Formation energy, band gap and volume per atom across crystals with the half-Heusler structure

Using CP2K 2026.2 with optB88-vdW, we calculated the formation energy, band gap and volume per atom of 6 crystals with the half-Heusler structure. The table summarises these values.

```
crystal  formation energy (eV/atom)  band gap (eV)  volume per atom (Å³)
YPtSb                         -1.19           0.00                 24.47
ScPtSb                        -1.13           0.57                 22.01
TiPtGe                        -0.85           0.95                 18.05
TiPdGe                        -0.59           0.68                 17.82
LiZnAs                        -0.54           0.39                 17.95
MgAgN                          0.14           0.00                 14.33
```

The highest formation energy in the table belongs to MgAgN (0.14 eV/atom). The lowest formation energy belongs to YPtSb (-1.19 eV/atom). There is a general tendency for the formation energy to be lower in crystals whose volume per atom is larger. Compare LiZnAs with TiPdGe. Although the volume per atom of LiZnAs (17.95 Å³) is larger than that of TiPdGe (17.82 Å³), the formation energy of LiZnAs (-0.54 eV/atom) is higher than that of TiPdGe (-0.59 eV/atom).